Calculated density of states near the Fermi level, work function and interlayer binding energy for sheets that contain tellurium

This table holds the density of states near the Fermi level, work function and interlayer binding energy of 6 sheets that contain tellurium, calculated with PBE+D3(BJ) in VASP 6.6.1.

```
crystal,form,DOS within 0.2 eV of the Fermi level (states/eV per atom),work function (eV),binding energy of the two layers (J/m²)
Tl2GePbTe2,"turned 180°, Te over Tl",0.1,4.98,0.386
HfTeSe,"turned 180°, Te over Te",0.2,4.80,0.416
SiTe2,"turned 180°, Te over Te",0.5,4.74,0.263
Ce2TeI2,"parallel, I over Ce",2.6,3.79,0.261
HfTe2,"parallel, Te over Te",0.3,4.72,0.300
VTe2,"turned 180°, Te over a deeper Te",0.6,4.54,0.585
```

As a rule in this table, a larger work function goes together with a lower density of states near the Fermi level. I note SiTe2 against HfTe2 as an exception: the work function is 4.74 eV vs. 4.72 eV, so the work function of SiTe2 is larger, while its density of states near the Fermi level, 0.5 states/eV per atom, is higher than the 0.3 states/eV per atom I get for HfTe2.